Calculated surface energy and work function of films that contain molybdenum

For 15 films that contain molybdenum, the surface energy and work function were computed with PBE in the unnamed code, and the results appear in the table.

| crystal | crystal structure | film | surface energy (J/m²) | work function (eV) |
|---|---|---|---|---|
| Cs2MoCl6(111) | Fm-3m | 12.2 Å | 0.1 | 5.0 |
| InMo3Te3(0001) | P6_3/m | 6.9 Å | 0.7 | 4.3 |
| HfMoN2(11-20) | P-6m2 | 5.5 Å | 1.0 | 3.5 |
| WMoN2(11-20) | P3m1 | 4.4 Å | 1.3 | 3.6 |
| NiMoSi(110) | half-Heusler | 4.0 Å | 1.7 | 4.6 |
| MoN(10-10) | P6_3/mmc | 7.4 Å | 2.0 | 4.7 |
| TiMo(010) | Cmmm | 4.7 Å | 2.2 | 4.6 |
| TiNbMo2(010) | Imm2 | 8.9 Å | 2.4 | 4.4 |
| WMoN(110) | Imma | 4.5 Å | 2.7 | 4.2 |
| W2MoSi6(001) | C2/m | 13.4 Å | 2.7 | 4.0 |
| HfTiMo2C4(010) | C2/m | 7.8 Å | 2.9 | 3.9 |
| WMo(010) | Cmmm | 9.0 Å | 3.0 | 4.7 |
| W3Mo(010) | Cmmm | 9.0 Å | 3.1 | 4.7 |
| TaMo(100) | Cmmm | 9.7 Å | 3.2 | 3.9 |
| W5Mo2(100) | Fmmm | 6.4 Å | 3.7 | 4.2 |

Among these crystals, W5Mo2(100) had the highest surface energy, at 3.7 J/m², and Cs2MoCl6(111) the lowest, at 0.1 J/m². Across these crystals, the work function and the surface energy appeared to vary independently. Among the 6 crystals that contain tungsten, the surface energy averaged 2.8 J/m², against 1.8 J/m² among the rest.